### Table of volume per atom and density for crystals of three elements

The volume per atom and density listed here for 15 crystals of three elements are calculated values (r2SCAN+SOC, the unnamed code).

```
crystal	volume per atom (Å³)	density (g/cm³)
TiSiO4 (C2)	17.50	2.21
Al5InP6 (C222)	21.31	2.83
Cs2TeCl6 (Fm-3m)	32.83	3.41
MgTiO3 (R-3)	10.23	3.90
TiV2C (Cmcm)	11.45	5.86
InGeB (P6_3/mmc)	18.70	5.87
MgCdTe2 (P-3m1)	27.45	5.93
La4BiSb3 (Pm-3m)	35.59	6.59
Zr2TeSe (Amm2)	22.14	7.30
Rh2WO6 (P4_2/mnm)	10.78	8.31
Th2SbN2 (I4/mmm)	22.68	8.99
W4Si7Ge (Imm2)	13.61	10.21
HfInN2 (P4/mmm)	12.41	10.75
ThRu3B2 (P6/mmm)	13.50	11.42
ThAu2Ge2 (P4/nmm)	20.48	12.50
```

Here the density gives no clear indication of the volume per atom. Relation used here: density = 1.6605 × mean atomic mass / volume per atom, with mass in u, volume in Å³ and density in g/cm³. Although TiV2C and MgCdTe2 almost match in density, at 5.86 g/cm³ and 5.93 g/cm³, their volumes per atom differ clearly, at 11.45 Å³ and 27.45 Å³.